Crystals of four elements: formation energy and mean nearest-neighbour distance

Calculated values (LDA, SIESTA) of the formation energy and mean nearest-neighbour distance are listed for 12 crystals of four elements. The mean atomic mass is not a calculated result. It follows from the formula.

```
crystal     structure  formation energy (eV/atom)  mean atomic mass (u)  mean nearest-neighbour distance (Å)
CuAu2Br2Cl       P3m1                       -0.09                   109                                 2.64
VMnBi2Br2          Pm                       -0.16                   114                                 2.59
TiTaNbSi6          P2                       -0.64                    54                                 2.54
Mo4TeSe5S2       P3m1                       -0.73                    81                                 2.51
GaSb2AsP2          Cm                        0.13                    75                                 2.47
GaIn2As2P        Imm2                       -0.25                    80                                 2.47
WMoSn2S8         Pmm2                       -0.57                    64                                 2.42
Al3GaIn2P6         Cm                       -0.42                    47                                 2.38
MgSnI2O2         Pmm2                       -1.84                    71                                 2.35
YSc2InN4         P2/m                       -1.88                    44                                 2.26
Ga6AsP3N2          P1                       -0.47                    51                                 2.09
V2SbAsO8           P1                       -2.17                    36                                 1.81
```

Mean nearest-neighbour distance and mean atomic mass mostly rise together: a larger mean nearest-neighbour distance usually means a higher mean atomic mass. This does not hold for TiTaNbSi6 and GaSb2AsP2. The mean nearest-neighbour distance of TiTaNbSi6, 2.54 Å, exceeds the 2.47 Å of GaSb2AsP2, but the mean atomic mass of TiTaNbSi6 is lower: 54 u against 75 u. Mean nearest-neighbour distance: maximum 2.64 Å (CuAu2Br2Cl), minimum 1.81 Å (V2SbAsO8).